# Lattice parameter a, density and band gap for a set of crystals of space group Im-3m

Calculated values of the lattice parameter a, density and band gap follow for 7 crystals of space group Im-3m. The method is SCAN, and the program is VASP 6.6.1. The mean atomic mass requires no calculation beyond the formula.

| crystal | a (Å) | mean atomic mass (u) | density (g/cm³) | band gap (eV) |
|---|---|---|---|---|
| Cs3RbI4 | 9.1139 | 123.97 | 4.351 | 4.1 |
| Cs3RbBr4 | 8.5336 | 100.48 | 4.296 | 4.9 |
| Cs3RbCl4 | 8.1599 | 78.25 | 3.826 | 5.7 |
| Cs3RbF4 | 7.1352 | 70.02 | 5.121 | 6.9 |
| Ta7Ag | 6.5196 | 171.81 | 16.472 | 0.0 |
| AgMo7 | 6.3072 | 97.44 | 10.318 | 0.0 |
| WMo7 | 6.2905 | 106.94 | 11.414 | 0.0 |

The band gap decreases at every step along Cs3RbF4 6.9 eV, Cs3RbCl4 5.7 eV, Cs3RbBr4 4.9 eV, Cs3RbI4 4.1 eV, where only one element changes down a group. Crystals with a higher density mostly have a smaller band gap.

Cs3RbF4 and Cs3RbBr4 run against this tendency. Cs3RbF4 has the higher density, 5.121 g/cm³ against 4.296 g/cm³, but its band gap, 6.9 eV, is larger than the 4.9 eV of Cs3RbBr4. Of the crystals in the table, 4 contain rubidium. Their mean band gap is 5.4 eV, against 0.0 eV for the remaining ones.